Scope: 12 films that contain silicon. Quantities: surface energy and density of states near the Fermi level. All were calculated with PBE in GPAW 26.7.0.

| crystal | crystal structure | film | surface energy (J/m²) | DOS within 0.2 eV of the Fermi level (states/eV per atom) |
|---|---|---|---|---|
| Si3SnC2(11-20) | P3m1 | 7.0 Å | 0.6 | 0.178 |
| TiSi2(001) | Cmcm | 9.0 Å | 1.6 | 0.364 |
| HfNi2Si2(100) | I4/mmm | 5.6 Å | 2.2 | 0.780 |
| GaMoSi(0001) | P3_212 | 13.2 Å | 2.0 | 0.656 |
| PdWSi(001) | Pnma | 7.5 Å | 1.7 | 0.521 |
| CoCuSi2(010) | Pmc2_1 | 11.5 Å | 1.6 | 0.504 |
| NiPdSi2(010) | Pmc2_1 | 11.9 Å | 1.7 | 0.471 |
| SiGe6C(11-20) | P3m1 | 5.8 Å | 0.6 | 0.399 |
| Si3GeC2(100) | I-4m2 | 6.6 Å | 1.2 | 0.201 |
| NbSi2(0001) | P6_422 | 11.0 Å | 2.3 | 0.794 |
| WSiGe(010) | Cmmm | 4.0 Å | 1.8 | 1.020 |
| CaMnSi(100) | P4/nmm | 5.9 Å | 1.2 | 0.701 |

The trend is positive. Crystals whose density of states near the Fermi level is higher usually show a higher surface energy. An exception: CaMnSi(100) has a higher density of states near the Fermi level than NiPdSi2(010) (0.701 states/eV per atom, 0.471 states/eV per atom), but a lower surface energy (1.2 J/m², 1.7 J/m²). Grouped by whether they contain carbon: mean density of states near the Fermi level is 0.259 states/eV per atom for the 3 that do and 0.646 states/eV per atom for those that do not.